# Calculated change in volume per atom and distance to the site's neighbours of point defects in crystals that contain selenium

For 11 point defects in crystals that contain selenium we calculated the change in volume per atom and distance to the site's neighbours with MACE-MPA-0+D3(BJ) in MACE 0.3.16, and the results are in the table below.

\begin{tabular}{lrrrr}
\hline
crystal & crystal structure & defect & change in volume (\%) & mean distance to neighbours (Å) \\
\hline
Hf2SeS3 & P3m1 & Cl-doped, cell of 24 atoms & 0.41 & 2.6253 \\
Al8Se7S & Pm & I-doped, cell of 32 atoms & 0.91 & 2.7557 \\
Bi3TeSe2 & P3m1 & 8.33\% Cl & 0.55 & 2.9920 \\
SbSeI & Pnma & 12.5\% Te & -0.69 & 2.9438 \\
WMoSe4 & P-3m1 & As-doped, cell of 36 atoms & -0.16 & 2.5433 \\
FeSe2 & Pnnm & Mn-doped, cell of 24 atoms & 1.71 & 2.3802 \\
WTeSe & P-6m2 & Bi-doped, cell of 24 atoms & 3.02 & 2.9815 \\
Sn2SeS3 & Imm2 & As-doped, cell of 24 atoms & 0.07 & 2.6692 \\
BiSbTe2Se & R3m & 25\% Sn, +2.4\% biaxial strain in the (0001) plane & 0.04 & 3.0446 \\
GaIn3TeSe3 & P3m1 & 16.7\% Ge & -0.04 & 2.5711 \\
InSe & R3m & V-doped, cell of 28 atoms & -5.67 & 2.6676 \\
\hline
\end{tabular}

In this table the change in volume per atom and the distance to the site's neighbours do not seem to be related in any clear way. The largest change in volume per atom in the table belongs to Bi-doped WTeSe (3.02 %), the smallest change in volume per atom to V-doped InSe (-5.67 %).